Properties of crystals that contain germanium: elastic constant C44, bulk modulus, volume per atom and shear modulus

In the following table, 7 crystals that contain germanium are compared by their elastic constant C44, bulk modulus, volume per atom and shear modulus, as calculated with PET-OMAD-S in UPET 0.3.1.

```
crystal	C44 (GPa)	bulk modulus (GPa)	volume per atom (Å³)	shear modulus (GPa)
GeSnS4 (I-4)	17.90	16.57	25.5	10
Ge3SnSe2S6 (R-3m)	27.06	48.48	20.5	31
Si2Ge3Sn (I-4m2)	36.90	63.91	23.4	32
CuGeP2 (I-42d)	28.39	90.81	18.3	20
YNbBe2Ge2 (P-3m1)	113.34	126.80	15.2	105
NbW3Si7Ge (I4mm)	156.12	198.26	13.8	153
Ge3N4 (Fd-3m)	206.00	218.87	9.9	157
```

Values of the elastic constant C44 extend from 206.00 GPa in the case of Ge3N4 to 17.90 GPa in the case of GeSnS4. Crystals with a higher shear modulus generally have a higher elastic constant C44 as well. Compared with CuGeP2, Ge3SnSe2S6 has a higher shear modulus (31 GPa versus 20 GPa) but a lower elastic constant C44 (27.06 GPa versus 28.39 GPa), contrary to the general pattern. Taken as a group, the 3 crystals that contain tin average 27.29 GPa in elastic constant C44. The others average 125.96 GPa.